The table gives the maximum shift of a host atom and maximum gap near the Fermi level calculated for 16 lithium interstitials. The calculations were performed with the unnamed code at the r2SCAN level.

```
crystal    crystal structure                                                                        defect  max. shift of a host atom (Å)  max. gap near the Fermi level (eV)
KMgF3       cubic perovskite                                             Li interstitial, cell of 41 atoms                            0.4                                 8.2
Li3AsO4               Pmn2_1                                             Li interstitial, cell of 33 atoms                            0.3                                 4.9
ThO2                    Pnma                                             Li interstitial, cell of 25 atoms                            0.3                                 3.8
PbSO3                 P2_1/m                                             Li interstitial, cell of 41 atoms                            0.5                                 3.5
SiC                 wurtzite  Li interstitial, −0.75% biaxial strain in the (0001) plane, cell of 49 atoms                            0.1                                 2.5
SiGeSn2O8               Cmm2                                             Li interstitial, cell of 25 atoms                            0.1                                 2.5
Ga3AsP2                   Cm                                             Li interstitial, cell of 37 atoms                            0.1                                 1.7
LaGaSe2O              Pca2_1                                             Li interstitial, cell of 41 atoms                            0.4                                 1.3
ScGaCu2O4              P-3m1                                             Li interstitial, cell of 33 atoms                            0.3                                 1.2
Mg2Zn5O7                 R3m                                             Li interstitial, cell of 43 atoms                            0.2                                 1.1
MgVO2                   C2/m                                             Li interstitial, cell of 33 atoms                            0.2                                 0.9
Al2Ga5Sb7               Imm2                                             Li interstitial, cell of 29 atoms                            0.1                                 0.8
Si                   diamond                                             Li interstitial, cell of 55 atoms                            0.1                                 0.8
Cu2O                   Pn-3m                                             Li interstitial, cell of 25 atoms                            0.9                                 0.6
LiAsSe2                 C2/m                                             Li interstitial, cell of 33 atoms                            0.4                                 0.4
Ga2In3As5               Imm2                                             Li interstitial, cell of 31 atoms                            0.1                                 0.3
```

The largest maximum gap near the Fermi level in the table is found for the Li interstitial in KMgF3 (8.2 eV), and the smallest for the Li interstitial in Ga2In3As5 (0.3 eV). When the maximum gap near the Fermi level is compared with the maximum shift of a host atom, no clear pattern emerges.